## Calculated minimum direct gap and formation energy of crystals that contain aluminium

For 8 crystals that contain aluminium, the table lists minimum direct gap and formation energy. These are calculated values, obtained with PBEsol in Quantum ESPRESSO. I worked out the mean atomic mass from each formula, so it isn't a product of the calculations.

```
crystal            minimum direct gap (eV)  formation energy (eV/atom)  mean atomic mass (u)
AlIn2N3 (Cm)                          0.51                       −0.45                 49.77
MgAl4CdO8 (F-43m)                     3.55                       −2.77                 26.62
GaAlN2 (I4_1/amd)                     2.22                       −0.78                 31.18
Al3Cu2AgO6 (C2/m)                     2.16                       −2.08                 34.33
Al4GaAs5 (R3m)                        1.21                       −0.41                 55.23
AlIn2SbP2 (Imm2)                      0.29                       −0.18                 73.39
Al4AsP3 (P-43m)                       1.15                       −0.54                 34.47
AlIn2AsP2 (Imm2)                      0.97                       −0.31                 65.58
```

AlIn2SbP2 has the highest formation energy in the table, at −0.18 eV/atom, and MgAl4CdO8 the lowest, at −2.77 eV/atom. On the whole, crystals with a higher mean atomic mass also have a higher formation energy, though not without exceptions. Al3Cu2AgO6 has a higher mean atomic mass than GaAlN2 (34.33 u against 31.18 u), but its formation energy, −2.08 eV/atom, is lower than that of GaAlN2, −0.78 eV/atom. Although Al3Cu2AgO6 and Al4AsP3 share nearly the same mean atomic mass, 34.33 u against 34.47 u, the formation energy of Al3Cu2AgO6 is −2.08 eV/atom and that of Al4AsP3 is −0.54 eV/atom, a clear difference.